Here we look at 10 crystals that contain oxygen. For each one, the density and mean nearest-neighbour distance were computed with SevenNet-0, using SevenNet, and the results are collected in the table.

```
crystal            density (g/cm³)  mean nearest-neighbour distance (Å)
InCuIr4O8 (F-43m)           10.278                               2.0882
GaInO3 (R-3)                 6.660                               2.0089
Rb2Hf2O5 (P4/mmm)            6.637                               2.2397
SrCaTaGaO6 (I-4)             6.416                               2.1046
LaAgSO (I-4m2)               6.091                               2.5650
La2ScAlO6 (I4/m)             6.043                               2.0523
Zn2CuO3 (P6_3mc)             5.503                               1.9866
Si3GeO8 (Cm)                 4.236                               1.7904
Li4TeO5 (P-1)                4.076                               1.9965
HfSiO4 (P-6m2)               3.206                               1.7069
```

A crystal with a higher density will, more often than not, also have a larger mean nearest-neighbour distance. Not every pair follows this rule. InCuIr4O8 has a higher density than LaAgSO (10.278 g/cm³ against 6.091 g/cm³), yet its mean nearest-neighbour distance is smaller: 2.0882 Å against 2.5650 Å. We can also point to GaInO3 and SrCaTaGaO6 as an exception. The values of density are 6.660 g/cm³ and 6.416 g/cm³, so GaInO3 has the higher density. Its mean nearest-neighbour distance, though, is smaller than that of SrCaTaGaO6, with 2.0089 Å against 2.1046 Å.